Calculated maximum atomic spin moment and gap between filled and empty levels for point defects in crystals that contain yttrium

This record gives calculated maximum atomic spin moment and gap between filled and empty levels for 6 point defects in crystals that contain yttrium. The calculations were run in the unnamed code with PBE0. All calculations used structures previously relaxed at the r2SCAN level.

| crystal | crystal structure | defect | max. spin moment of an atom (μB) | gap between filled and empty levels (eV) |
|---|---|---|---|---|
| YSc3AlN5 | Cm | N interstitial, cell of 51 atoms | 0.2 | 1.591 |
| LaYAl2O6 | R32 | Pb-doped, cell of 40 atoms | 0.2 | 1.992 |
| YScSi2O7 | C2 | Bi-doped, cell of 33 atoms | 0.4 | 2.612 |
| Y2Si2O7 | P2_1/m | Zr-doped, cell of 44 atoms | 0.4 | 2.855 |
| YAlO3 | R32 | Y vacancy, cell of 39 atoms | 0.5 | 2.586 |
| LuYTa2O8 | C2 | 12.5% N | 0.6 | 2.942 |

The largest gap between filled and empty levels in the table belonged to LuYTa2O8 with 12.5% N, at 2.942 eV, and the smallest to the N interstitial in YSc3AlN5, at 1.591 eV. In most cases, the crystals with the larger maximum atomic spin moment also showed the larger gap between filled and empty levels. Against the tendency, the Y vacancy in YAlO3 shows a larger maximum atomic spin moment than Zr-doped Y2Si2O7 (0.5 μB vs. 0.4 μB), while its gap between filled and empty levels is smaller (2.586 eV vs. 2.855 eV). The mean gap between filled and empty levels was 2.056 eV among the 3 crystals that contain aluminium and 2.803 eV among the rest.